# Results for antimony-doped crystals: substitution energy, change in volume per atom and distance to the site's neighbours

Below are 15 antimony-doped crystals with their substitution energy, change in volume per atom and distance to the site's neighbours. All values come from PBE calculations run in the unnamed plane-wave code.

| crystal | crystal structure | defect | substitution energy (eV) | change in volume (%) | mean distance to neighbours (Å) |
|---|---|---|---|---|---|
| Si4GeSn3 | P2 | Sb-doped, cell of 32 atoms | 0.3 | 0.2 | 2.7363 |
| La5Pb3 | P6_3/mcm | Sb-doped, cell of 32 atoms | -1.2 | -0.7 | 3.5937 |
| Si7Sn | R3 | Sb-doped, cell of 32 atoms | 0.3 | 0.0 | 2.6441 |
| Si3Ge3N8 | Cc | Sb-doped, cell of 28 atoms | 3.3 | 3.5 | 2.0728 |
| HgS | P6_3mc | Sb-doped, cell of 36 atoms | 0.9 | 1.9 | 2.6775 |
| Ge7Sn | Amm2 | Sb-doped, cell of 32 atoms | 0.3 | 0.9 | 2.6763 |
| Mg2Zn3SnSe3S3 | P31m | Sb-doped, cell of 36 atoms | 2.1 | 0.2 | 2.6964 |
| Ta2SiGe | Imm2 | Sb-doped, cell of 32 atoms | 1.3 | 1.7 | 2.9623 |
| MgZnSeS | P3m1 | Sb-doped, cell of 48 atoms | 2.7 | 1.7 | 2.6157 |
| AlGaBi2 | Cm | Sb-doped, cell of 24 atoms | -0.4 | -0.9 | 2.7242 |
| Li2MgBi | P4/mmm | Sb-doped, cell of 32 atoms | -0.3 | -0.9 | 3.0601 |
| Ta2O2F3 | C2/c | Sb-doped, cell of 28 atoms | 2.3 | 1.8 | 2.4598 |
| WMoSi2Ge2 | Cmmm | Sb-doped, cell of 36 atoms | 1.5 | 1.6 | 2.7562 |
| ScTaPb2O6 | Amm2 | Sb-doped, cell of 30 atoms | 1.8 | -0.5 | 2.0455 |
| Si3Ge2 | C2/m | Sb-doped, cell of 40 atoms | 0.9 | 1.0 | 2.6359 |

There is a general tendency for the substitution energy to be higher in crystals where the change in volume per atom is larger. The tendency does not hold for Sb-doped HgS and Sb-doped Mg2Zn3SnSe3S3. With a change in volume per atom of 1.9 % against 0.2 %, Sb-doped HgS still has a substitution energy of 0.9 eV, which is lower than the 2.1 eV of Sb-doped Mg2Zn3SnSe3S3. Sb-doped Ge7Sn and Sb-doped ScTaPb2O6 also go against the trend: Sb-doped Ge7Sn has the larger change in volume per atom (0.9 % against -0.5 %), yet its substitution energy is lower than that of Sb-doped ScTaPb2O6 (0.3 eV against 1.8 eV). Averaged over the 6 crystals that contain germanium, the change in volume per atom is 1.5 %. For the rest it is 0.3 %. All defects are treated as neutral. Defect energies refer to exchange of atoms with the pure elements.